We computed effective hole mass and mean nearest-neighbour distance with PBE in VASP 6.6.1 for 18 crystals of three elements, and the table gives the results.

| crystal | structure | hole mass (mₑ) | mean nearest-neighbour distance (Å) |
|---|---|---|---|
| GaBiO3 | I4/mcm | 1.6 | 2.09 |
| ZrTiO4 | R-3m | 0.6 | 2.11 |
| SiCO4 | P321 | 1.8 | 1.48 |
| ScAlO3 | Cm | 3.8 | 1.88 |
| ScAl3N4 | P3m1 | 1.4 | 1.93 |
| Cd2SeS | P-4m2 | 0.2 | 2.61 |
| ZnSn5O6 | Cm | 0.9 | 2.15 |
| NaAu3O2 | P-3m1 | 0.6 | 2.31 |
| GeSnO4 | Pmn2_1 | 1.5 | 1.96 |
| CaPbS2 | R-3m | 0.3 | 2.90 |
| YNbO4 | P2/c | 1.8 | 1.98 |
| Zn6TeS5 | Cm | 0.3 | 2.38 |
| ScTaO4 | Pc | 2.6 | 2.00 |
| SnSiO4 | P-3m1 | 2.4 | 1.74 |
| In2TeS | Fdd2 | 0.5 | 2.64 |
| HfSiC2 | Pm | 0.5 | 1.97 |
| Sc5AlN6 | P31m | 0.4 | 2.06 |
| SiSn3O8 | P3m1 | 3.1 | 1.79 |

For most of these crystals, a larger effective hole mass goes along with a smaller mean nearest-neighbour distance. Look at GaBiO3 and HfSiC2 to see that the rule is not strict: GaBiO3 has a larger effective hole mass (1.6 mₑ against 0.5 mₑ), but a larger mean nearest-neighbour distance (2.09 Å against 1.97 Å). Looking at the effective hole mass, ScAlO3 sits at the top with 3.8 mₑ, while Cd2SeS is at the bottom with 0.2 mₑ.